Formation energy and volume per atom for crystals of three elements

Calculated values (PBE, VASP 6.6.1) of the formation energy and volume per atom are tabulated for 10 crystals of three elements.

| crystal | formation energy (eV/atom) | volume per atom (Å³) |
|---|---|---|
| Ca5V2Bi6 (Pbam) | -0.402 | 31.52 |
| Na2NiSn3 (P6_3/mmc) | -0.148 | 24.59 |
| Zn2PbBi (Pm) | 0.098 | 24.44 |
| TiSiO4 (P-6m2) | -2.925 | 20.90 |
| B4Sb3P (Amm2) | 0.286 | 16.64 |
| ZnPdW6 (P4/mmm) | 0.236 | 15.66 |
| Ni3RuSi8 (Pm-3m) | -0.371 | 13.82 |
| Ta3Mn8Hg (Cm) | -0.063 | 13.29 |
| MgNi4Si (P-6m2) | -0.260 | 11.73 |
| Ga7InN8 (Cmmm) | 0.079 | 10.21 |

Of all entries, the volume per atom is largest for Ca5V2Bi6, at 31.52 Å³, and smallest for Ga7InN8, at 10.21 Å³. In this set, the volume per atom and the formation energy appear unrelated.